# Computed mean nearest-neighbour distance and formation energy for a set of crystals that contain tantalum

We calculated the mean nearest-neighbour distance and formation energy of 18 crystals that contain tantalum with PBE+D3(BJ), using the unnamed plane-wave code, and the results are collected in the following table. The mean atomic mass is not a calculated quantity but follows directly from the chemical formula.

| crystal | structure | mean nearest-neighbour distance (Å) | formation energy (eV/atom) | mean atomic mass (u) |
|---|---|---|---|---|
| TaRhTe4 | Pmn2_1 | 2.69 | −0.398 | 132.4 |
| ZrTaTe2Se2 | Cm | 2.69 | −0.791 | 114.2 |
| TaTeS | P-6m2 | 2.64 | −0.710 | 113.5 |
| TaSe2 | R3m | 2.59 | −0.813 | 113.0 |
| Ta3VSe8 | C2/m | 2.53 | −0.765 | 102.1 |
| Ta2W2Se5S3 | P3m1 | 2.51 | −0.804 | 101.7 |
| TaW3Te2S6 | P3m1 | 2.48 | −0.734 | 98.3 |
| Ta2Nb2Te3S5 | Cm | 2.54 | −0.859 | 90.9 |
| ScTaSb2Cl2 | P2/m | 2.63 | −0.681 | 90.1 |
| Ta3WSeS7 | P3m1 | 2.46 | −1.067 | 85.8 |
| TaMoSe2S2 | P3m1 | 2.48 | −0.903 | 83.2 |
| TaNbSe2S2 | P3m1 | 2.51 | −1.002 | 82.7 |
| TaS2 | P6_3/mmc | 2.47 | −1.189 | 81.7 |
| Ta3RuSeS7 | P3m1 | 2.45 | −0.918 | 78.9 |
| Ta3VS8 | P3m1 | 2.44 | −1.129 | 70.9 |
| Li2TaNbAs2Cl2 | P-6m2 | 2.58 | −0.584 | 63.6 |
| Li2TaNbP2Cl2 | P-6m2 | 2.47 | −0.689 | 52.6 |
| TaGaF5 | Immm | 1.98 | −2.178 | 49.4 |

For most of the crystals, a larger mean nearest-neighbour distance goes together with a higher formation energy. Not all crystals follow this pattern. The mean nearest-neighbour distance is larger for Ta2Nb2Te3S5 (2.54 Å) than for Li2TaNbP2Cl2 (2.47 Å), whereas the formation energy of Ta2Nb2Te3S5 (−0.859 eV/atom) is lower than that of Li2TaNbP2Cl2 (−0.689 eV/atom). The formation energy is highest for TaRhTe4 (−0.398 eV/atom) and lowest for TaGaF5 (−2.178 eV/atom).